### Computed bulk modulus and elastic constant C33 for a set of crystals that contain nitrogen

Table 1 gives calculated values of bulk modulus and elastic constant C33 for 10 crystals that contain nitrogen. The calculations used PET-OMat-S+D3(BJ) and were run in UPET.

| crystal | bulk modulus (GPa) | C33 (GPa) |
|---|---|---|
| BN (wurtzite) | 378.16 | 1074.76 |
| Si5CN8 (I-4) | 273.55 | 439.33 |
| YSc2N3 (P-3m1) | 185.90 | 386.97 |
| Sc2AlGaN4 (P4/mmm) | 209.37 | 363.55 |
| Y2ScGaN4 (R3m) | 177.42 | 338.69 |
| Y2Sc3In2N7 (R3m) | 179.98 | 336.32 |
| AlGa2BN4 (P-42m) | 218.64 | 321.97 |
| MgPbN2 (R-3m) | 139.01 | 258.76 |
| Mg2SiSnN4 (I-4) | 149.03 | 182.26 |
| Ti2BrN2Cl (R3m) | 52.75 | 49.60 |

Crystals with a higher bulk modulus tend to have a higher elastic constant C33. The trend does not hold for AlGa2BN4 relative to YSc2N3. The bulk modulus is higher for AlGa2BN4 (218.64 GPa) than for YSc2N3 (185.90 GPa). The elastic constant C33 of AlGa2BN4 (321.97 GPa) is nonetheless lower than that of YSc2N3 (386.97 GPa). At 378.16 GPa, the bulk modulus of BN is the highest in the set. At 52.75 GPa, that of Ti2BrN2Cl is the lowest.